## Calculated outward shift of the neighbours and gap between filled and empty levels of point defects in crystals that contain zinc

Table below has 10 point defects in crystals that contain zinc. Columns: outward shift of the neighbours and gap between filled and empty levels. All values calculated with r2SCAN+D3(BJ) in the unnamed plane-wave code.

| crystal | crystal structure | defect | mean outward shift of neighbours (Å) | gap between filled and empty levels (eV) |
|---|---|---|---|---|
| ZnCdSn2As4 | I-4 | Sn-on-As antisite, cell of 40 atoms | 0.126 | 0.00 |
| ScZnInO4 | R3m | In-on-Zn antisite, cell of 49 atoms | 0.081 | 0.00 |
| MgZnO2 | P3m1 | Mg-on-Zn antisite, cell of 36 atoms | -0.012 | 2.54 |
| Zn2SiGeAs4 | I-4 | Si-on-Ge antisite, cell of 40 atoms | -0.064 | 1.12 |
| Zn4CdTeSe4 | R3m | Se vacancy (site 1 of 4), cell of 29 atoms | -0.078 | 0.12 |
| Zn2Cd2SeS3 | R3m | S-on-Se antisite, cell of 32 atoms | -0.079 | 1.70 |
| Zn2CdO3 | P3m1 | O vacancy (site 5 of 6), cell of 47 atoms | -0.145 | 0.08 |
| MgZn4Te5 | R3m | Zn vacancy (site 1 of 4), cell of 29 atoms | -0.146 | 0.00 |
| ZnHg2Te3 | C2 | Hg vacancy, −2% biaxial strain in the (100) plane, cell of 23 atoms | -0.192 | 0.00 |
| Zn7CdS8 | P3m1 | S vacancy (site 8 of 8), cell of 47 atoms | -0.264 | 1.67 |

Sorting by outward shift of the neighbours says little about gap between filled and empty levels here. Close in outward shift of the neighbours, not in gap between filled and empty levels. The Se vacancy in Zn4CdTeSe4: -0.078 Å and 0.12 eV. The S-on-Se antisite in Zn2Cd2SeS3: -0.079 Å and 1.70 eV. Outward shift of the neighbours runs from -0.264 Å for the S vacancy in Zn7CdS8 up to 0.126 Å for the Sn-on-As antisite in ZnCdSn2As4.